## Crystals of space group I-42d: volume per atom, lattice thermal conductivity at 300 K and density

The table below lists the volume per atom, lattice thermal conductivity at 300 K and density of 13 crystals of space group I-42d, all calculated with PET-OMat-S in UPET 0.3.1.

```
crystal  volume per atom (Å³)  lattice thermal conductivity at 300 K (W/(m K))  density (g/cm³)
SiO2                   15.578                                            12.96              2.1
GaAlP2                 20.883                                            38.31              3.2
GaAlAs2                23.678                                            31.79              4.3
Zn2SeS                 21.847                                            14.63              4.6
GaAlN2                 11.187                                            81.40              4.6
AlCuSe2                22.165                                             3.80              4.7
GaCuSe2                22.618                                             6.04              5.3
InCuSe2                25.361                                             5.51              5.5
MgHgSe2                28.779                                             0.97              5.5
MgHgTe2                35.628                                             1.11              5.6
InCuTe2                31.174                                             6.04              5.8
ZnGeN2                 11.721                                            46.74              5.9
InBN2                   9.815                                            18.76              6.5
```

If you compare the density with the lattice thermal conductivity at 300 K, you will not find any clear pattern here. Averaged over the 3 crystals that contain indium, the density is 5.9 g/cm³, compared with 4.6 g/cm³ for the remaining crystals.